This table gives calculated values of the density and maximum atomic spin moment for 10 crystals of space group Pmmm that contain nickel, obtained with PBEsol in VASP.

```
crystal,density (g/cm³),max. spin moment of an atom (μB)
Mn3Co2Ni7,9.02,2.819
FeNi5,9.20,2.641
MnCoNi3Pt3,14.50,3.384
Fe3Ni8Pt,10.41,2.895
Fe2CoNi3Pt2,12.82,2.918
MnCoNi2Pd2Pt2,13.27,3.580
Fe2CoNi,8.85,2.475
FeNi2Mo,9.54,2.255
MnFe2Co4Ni5,9.12,2.685
FeCoNiPt,12.85,2.847
```

The density ranges from 8.85 g/cm³ for Fe2CoNi to 14.50 g/cm³ for MnCoNi3Pt3. As a rule, a higher density goes with a larger maximum atomic spin moment, though not in every case. FeNi2Mo and Mn3Co2Ni7 run against this tendency. Although the density of FeNi2Mo is higher, 9.54 g/cm³ as against 9.02 g/cm³, its maximum atomic spin moment (2.255 μB) is smaller than that of Mn3Co2Ni7 (2.819 μB). Among the 5 crystals that contain platinum, the density averages 12.77 g/cm³, and among the others it averages 9.15 g/cm³.